Maximum atomic spin moment and volume per atom computed for crystals that contain chromium

Calculations with rev-vdW-DF2 in VASP 6.6.1 give the maximum atomic spin moment and volume per atom of the 16 crystals that contain chromium shown in the table. The mean atomic mass column is derived from the formula of each crystal, not calculated.

```
crystal      structure  mean atomic mass (u)  max. spin moment of an atom (μB)  volume per atom (Å³)
CrFeI3Br3           R3                 91.03                               3.6                  30.3
CrFeBr6             R3                 73.41                               3.7                  26.7
Cr2TeI2O          Pmm2                 83.57                               3.3                  25.3
MnCrBr3Cl3          R3                 56.62                               3.6                  24.3
Cr2PtTe4Se2       P3m1                107.49                               2.8                  23.8
CrCl3           P3_212                 39.59                               2.8                  23.6
CrAgP2Se6           C2                 69.56                               2.8                  23.2
Cr2SI2O           Pmm2                 67.64                               3.0                  22.9
Cr2TeSe2           R3m                 77.91                               3.0                  21.3
CrCoS2Br2       P2_1/m                 55.81                               2.8                  20.8
Cr4Se3Cl4O        Pmm2                 50.22                               3.1                  20.0
CrSe2        CdI2 type                 69.98                               2.5                  19.8
CrPb2N2         I4/mmm                 98.88                               2.1                  19.4
Cr4S3Cl4O         Pmm2                 38.50                               3.0                  19.0
CrAlCl2O2         Pmm2                 30.31                               2.8                  15.4
CrSiSnO6            R3                 32.75                               2.0                  10.6
```

Reading down the volume per atom column, the largest value is that of CrFeI3Br3, 30.3 Å³, and the smallest value is that of CrSiSnO6, 10.6 Å³. The maximum atomic spin moment and the volume per atom tend to rise together: where the maximum atomic spin moment is larger, the volume per atom is usually larger too. The trend does not hold for every pair. Cr4Se3Cl4O has the larger maximum atomic spin moment (3.1 μB against 2.8 μB), yet its volume per atom is smaller than that of Cr2PtTe4Se2 (20.0 Å³ against 23.8 Å³). Of the crystals in the table, 3 contain iodine. Their mean volume per atom is 26.2 Å³, against 20.6 Å³ for the others.